Results for crystals that contain manganese: volume per atom and density

Using GPAW 26.7.0 with PBEsol, we obtained the volume per atom and density of 9 crystals that contain manganese, listed in the table below.

<table>
<tr><th>crystal</th><th>volume per atom (Å³)</th><th>density (g/cm³)</th></tr>
<tr><td>MnAl2O4 (spinel)</td><td>9.937</td><td>4.127</td></tr>
<tr><td>SrCaMn2O6 (Fm-3m)</td><td>10.682</td><td>5.185</td></tr>
<tr><td>MnFe3CoPd3 (P-4m2)</td><td>12.972</td><td>9.611</td></tr>
<tr><td>MnMo (Cmmm)</td><td>13.230</td><td>9.469</td></tr>
<tr><td>Mn2CdCo (F-43m)</td><td>13.456</td><td>8.676</td></tr>
<tr><td>ScMn4Al8 (I4/mmm)</td><td>13.978</td><td>4.391</td></tr>
<tr><td>MnCd2Re5Ge4 (Cmmm)</td><td>17.440</td><td>11.912</td></tr>
<tr><td>CsRbMnF6 (F-43m)</td><td>18.347</td><td>3.895</td></tr>
<tr><td>CaMn2AlBi4 (P4mm)</td><td>24.682</td><td>8.518</td></tr>
</table>

The volume per atom and the density show no clear relation in this table. Mean atomic mass in u, divided by volume per atom in Å³ and multiplied by 1.6605, gives the density in g/cm³. No crystal in the table exceeds the volume per atom of CaMn2AlBi4, and none falls below that of MnAl2O4.